### Band gap and mean nearest-neighbour distance of crystals that contain germanium

We run BLYP calculations in VASP 6.6.1 on 9 crystals that contain germanium and collect their band gap and mean nearest-neighbour distance in the table below.

| crystal | structure | band gap (eV) | mean nearest-neighbour distance (Å) |
|---|---|---|---|
| Si2GeO6 | C222 | 4.26 | 1.64 |
| GeO2 | rutile | 0.80 | 1.92 |
| GeSiC2 | R3m | 1.74 | 1.93 |
| HfGeO4 | Cmmm | 1.36 | 1.98 |
| TiGe2SnO6 | P4/mmm | 1.63 | 2.15 |
| SiGe | Pmma | 0.15 | 2.45 |
| SiGe | P3m1 | 0.32 | 2.46 |
| SiGe | zinc blende | 0.63 | 2.47 |
| Ti3TaSi2Ge2 | Pmmm | 0.00 | 2.64 |

If we scan the band gap column, Si2GeO6 comes out on top and Ti3TaSi2Ge2 ends up at the bottom. The table shows a clear tendency. Crystals whose band gap is larger mostly have a mean nearest-neighbour distance that is smaller. One exception shows up with TiGe2SnO6 and GeO2: TiGe2SnO6 has the larger band gap (1.63 eV against 0.80 eV), and still its mean nearest-neighbour distance is larger, 2.15 Å against 1.92 Å. The 4 crystals that contain oxygen have a mean band gap of 2.01 eV, and the others have one of 0.57 eV.